## Table of volume per atom, maximum zone-centre phonon frequency without LO shift and minimum optical phonon frequency for crystals that contain rhenium

Scope: 10 crystals that contain rhenium. Quantities: volume per atom, maximum zone-centre phonon frequency without LO shift and minimum optical phonon frequency. Method: SevenNet-l3i5, run in SevenNet 0.13.0.

```
crystal             volume per atom (Å³)  max. phonon at Γ, no LO shift (cm⁻¹)  min. optical phonon at Γ (cm⁻¹)
Re3MoTe4S4 (R3m)                   22.39                                 410.8                            59.31
Zr2Ta2ReW (C2/m)                   19.34                                 223.4                            71.29
Re7Mo3 (P3m1)                      15.51                                 210.9                           -32.91
PdIrRe6 (P-6m2)                    14.94                                 221.1                            45.61
MnReGe2 (P2_1)                     14.53                                 300.7                            65.85
Ba2HfReO6 (P4/mmm)                 14.21                                 582.0                            84.02
ReMoO6 (P4mm)                      13.97                                 871.8                           -35.44
ReMoO6 (Pmm2)                      13.93                                 800.7                          -140.89
Sr2NiReO6 (Fm-3m)                  12.62                                 808.0                          -116.97
TaReB4 (P-6m2)                      9.45                                 915.5                          -197.53
```

Sorting by maximum zone-centre phonon frequency without LO shift shows a tendency: a higher maximum zone-centre phonon frequency without LO shift is usually paired with a smaller volume per atom. Re3MoTe4S4 departs from the tendency relative to PdIrRe6: a higher maximum zone-centre phonon frequency without LO shift (410.8 cm⁻¹ against 221.1 cm⁻¹) with a larger volume per atom (22.39 Å³ against 14.94 Å³). The volume per atom ranges from 9.45 Å³ for TaReB4 to 22.39 Å³ for Re3MoTe4S4.

Where the phonon table shows a negative frequency, read it as imaginary. Such a frequency shows that the structure is not stable in this form. Caveat: these results do not establish that every crystal here can be made. Some exist only on paper.